Crystals that contain zirconium: band gap and effective hole mass

The band gap and effective hole mass below were calculated for 8 crystals that contain zirconium with RPBE, using SIESTA 5.4.2. Structural relaxation used a different method, PBEsol.

\begin{tabular}{lrr}
\hline
crystal & band gap (eV) & hole mass (mₑ) \\
\hline
Zr3Hf2O10 (R-3m) & 3.468 & 0.714 \\
ZrSiC2 (P3m1) & 0.672 & 0.827 \\
ZrSnPb2O6 (P4mm) & 2.352 & 1.051 \\
ZrTi2SnO8 (Pmm2) & 2.370 & 1.182 \\
Zr3Si2GeN8 (Pm) & 1.746 & 1.442 \\
Li4ZrTiSi2O10 (P4mm) & 3.313 & 1.614 \\
SrZrO3 (P6\_3/mmc) & 3.392 & 1.624 \\
Zr2HfSiO8 (Pmmm) & 1.614 & 2.643 \\
\hline
\end{tabular}

No clear link between effective hole mass and band gap appears here. The band gap is largest for Zr3Hf2O10, at 3.468 eV, and smallest for ZrSiC2, at 0.672 eV.

Such calculations say nothing about whether every one of these crystals can be made, and some have been described only on paper.